Using SevenNet with SevenNet-0, the elastic constant C44, formation energy and density were calculated for 13 crystals of two elements, and the results are collected in the table below. The mean atomic mass in the table is not a result of the calculations. It follows directly from the formula of each crystal.

```
crystal,structure,mean atomic mass (u),C44 (GPa),formation energy (eV/atom),density (g/cm³)
K2O,P-3,31.4,5.8,-0.99,2.318
Al4Cd,R-3m,44.1,7.2,0.05,4.080
Ge7Pb,P3m1,89.5,9.2,0.08,5.642
CaLi5,P6/mmm,12.5,10.5,0.02,0.870
LiAg,CsCl type,57.4,12.6,-0.22,5.905
CuMo3,R-3m,87.8,27.0,0.20,9.758
CdO,zinc blende,64.2,29.0,-1.03,6.252
HfPd5,F-43m,118.4,38.1,-0.46,11.905
Zn3Pt2,P6_3/mmc,117.3,39.4,-0.33,11.086
VZn3,Cu3Au type,61.8,56.2,-0.04,7.283
NbP,I4_1md,61.9,62.3,-0.96,6.350
FeRh,CsCl type,79.4,76.4,-0.11,9.630
RuO2,Pa-3,44.4,87.8,-0.96,7.522
```

RuO2 has the highest elastic constant C44 in the table (87.8 GPa), while the lowest elastic constant C44 belongs to K2O (5.8 GPa). Crystals with a higher elastic constant C44 mostly have a higher density as well, although this is a tendency and not a strict rule. An exception is NbP: its elastic constant C44 is higher than that of CuMo3 (62.3 GPa against 27.0 GPa), yet its density is lower (6.350 g/cm³ against 9.758 g/cm³).